## Crystals of 5 elements: mean nearest-neighbour distance and formation energy

Here we consider 10 crystals of 5 elements and report their mean nearest-neighbour distance and formation energy, which were calculated at the PBE+D3(BJ) level with the unnamed code. Note that the mean atomic mass is determined by the composition, not by the calculations.

```
crystal         structure  mean nearest-neighbour distance (Å)  mean atomic mass (u)  formation energy (eV/atom)
Hg3AsSe3SI         P6_3mc                                 2.54                 119.2                       -0.23
Cd2Bi2BrClO4           Pm                                 2.28                  82.2                       -1.24
Al5Ga3Te2Se3S3       P3m1                                 2.46                  58.3                       -0.57
Zn2Hg2TeSe2S          R3m                                 2.50                 106.2                       -0.35
Al5GaTl6Se9S3        P31m                                 2.55                  93.2                       -0.37
Sb4As4Te6Se5S         P-1                                 2.75                  99.0                       -0.11
Ga9In3TeSe2S9        P31m                                 2.44                  64.4                       -0.61
VWMo2S6O2              Cm                                 2.20                  54.3                       -1.19
VWMo2TeO7              Cm                                 2.06                  55.5                       -1.68
Zr2TaSnSe3S5         P3m1                                 2.59                  73.3                       -0.98
```

Of all entries, Sb4As4Te6Se5S shows the largest mean nearest-neighbour distance and VWMo2TeO7 the smallest. Crystals with a larger mean nearest-neighbour distance tend to have a higher formation energy as well. Among the departures from this tendency is Zr2TaSnSe3S5. Its mean nearest-neighbour distance of 2.59 Å exceeds the 2.50 Å of Zn2Hg2TeSe2S, whereas its formation energy (-0.98 eV/atom) is lower than the -0.35 eV/atom found for Zn2Hg2TeSe2S.